The following table contains mean nearest-neighbour distance and Debye temperature for 15 crystals that contain strontium. The values were calculated with SevenNet at the SevenNet-l3i5 level.

| crystal | mean nearest-neighbour distance (Å) | elastic Debye temperature (K) |
|---|---|---|
| Ba2SrTi3O9 (P-3m1) | 2.1650 | 592 |
| SrCa2F6 (P-3m1) | 2.3870 | 419 |
| SrCaHf2O6 (Imm2) | 2.1530 | 484 |
| SrCd (CsCl type) | 3.5328 | 175 |
| BaSr2CdFe2O6 (Cm) | 2.1962 | 363 |
| RbSrFe4As4 (C2/m) | 2.5181 | 254 |
| Sr3MgNb2O9 (P-3m1) | 2.1614 | 498 |
| SrPbS2O6 (Pm) | 1.7693 | 277 |
| Sr3Ca5 (I4/mmm) | 4.0464 | 161 |
| Sr2TiGeO6 (Fm-3m) | 2.0924 | 621 |
| SrZrI2 (P-3m1) | 3.1489 | 210 |
| Sr2NiCuSb2 (P-6m2) | 2.8479 | 224 |
| SrRu2PbO6 (Pmn2_1) | 2.1157 | 371 |
| BaSr2HfTi2O9 (P-3m1) | 2.1602 | 549 |
| Sr4MgCdSi4O14 (P-4) | 1.8197 | 405 |

The mean nearest-neighbour distance ranges from 1.7693 Å for SrPbS2O6 to 4.0464 Å for Sr3Ca5. The Debye temperature is mostly lower where the mean nearest-neighbour distance is larger. An exception is formed by Ba2SrTi3O9 and SrPbS2O6: the mean nearest-neighbour distance of Ba2SrTi3O9 (2.1650 Å) is larger than that of SrPbS2O6 (1.7693 Å), yet its Debye temperature (592 K) is higher than that of SrPbS2O6 (277 K). The mean nearest-neighbour distance of BaSr2CdFe2O6 (2.1962 Å) is nearly the same as that of BaSr2HfTi2O9 (2.1602 Å), but the Debye temperature differs clearly: 363 K against 549 K.